Below are minimum direct gap, electron affinity and ionisation energy of 14 sheets that contain tin. The values come from r2SCAN+rVV10 calculations run in the unnamed plane-wave code.

| crystal | form | minimum direct gap (eV) | electron affinity (eV) | ionisation energy (eV) |
|---|---|---|---|---|
| ZnSn2O3 | single layer | 2.5 | 2.910 | 5.304 |
| SnTe | single layer | 1.0 | 3.282 | 4.219 |
| SnS | 3 layers | 1.6 | 3.416 | 4.570 |
| SnO | 5 layers | 1.9 | 4.054 | 4.253 |
| GeSnI2Br2 | 3 layers | 2.0 | 4.139 | 5.990 |
| GeSnBi4Te8 | single layer | 1.1 | 4.213 | 5.081 |
| Sn3Se3S | single layer | 0.9 | 4.611 | 5.047 |
| Pt2Sn3S10 | single layer | 2.0 | 4.689 | 6.688 |
| SnS2 | single layer | 2.2 | 5.166 | 7.118 |
| ZrTiSnSe6 | single layer | 0.7 | 5.490 | 5.987 |
| ZrTiSnS6 | single layer | 1.2 | 5.699 | 6.756 |
| HfSn3S8 | 3 layers | 1.3 | 5.839 | 7.002 |
| TiSnS4 | single layer | 1.0 | 6.354 | 6.728 |
| ZrSnS4 | 5 layers | 1.1 | 6.441 | 6.825 |

As a rule, the electron affinity is larger in crystals whose ionisation energy is higher. SnS2 and TiSnS4 break the pattern. Ionisation energy: 7.118 eV for SnS2, 6.728 eV for TiSnS4. Electron affinity: 5.166 eV for SnS2, 6.354 eV for TiSnS4, so the electron affinity of SnS2 is smaller.